# Results for crystals of three elements: volume per atom and minimum optical phonon frequency

Here we report calculated volume per atom and minimum optical phonon frequency for 6 crystals of three elements. All values come from r2SCAN+D3(BJ) calculations run in GPAW 26.7.0.

```json
[
  {"crystal": "GaIn3Se4 (P3m1)", "volume per atom (Å³)": 28.171, "min. optical phonon at Γ (cm⁻¹)": 18.4},
  {"crystal": "LaInTe3 (P3m1)", "volume per atom (Å³)": 38.094, "min. optical phonon at Γ (cm⁻¹)": 24.4},
  {"crystal": "Mo2Se3S (P3m1)", "volume per atom (Å³)": 19.721, "min. optical phonon at Γ (cm⁻¹)": 28.1},
  {"crystal": "Ga2TeSe (R3m)", "volume per atom (Å³)": 27.444, "min. optical phonon at Γ (cm⁻¹)": 53.2},
  {"crystal": "AlPS4 (I222)", "volume per atom (Å³)": 24.187, "min. optical phonon at Γ (cm⁻¹)": 68.8},
  {"crystal": "LiAlS2 (P3m1)", "volume per atom (Å³)": 19.428, "min. optical phonon at Γ (cm⁻¹)": 90.1}
]
```

On the whole, the volume per atom falls as the minimum optical phonon frequency rises. LaInTe3 and GaIn3Se4 run against this pattern. LaInTe3 has the higher minimum optical phonon frequency (24.4 cm⁻¹ vs. 18.4 cm⁻¹), and still its volume per atom, 38.094 Å³, is larger than the 28.171 Å³ found for GaIn3Se4. Averaged over the 3 crystals that contain sulfur, the volume per atom is 21.112 Å³. For the remaining crystals it is 31.236 Å³.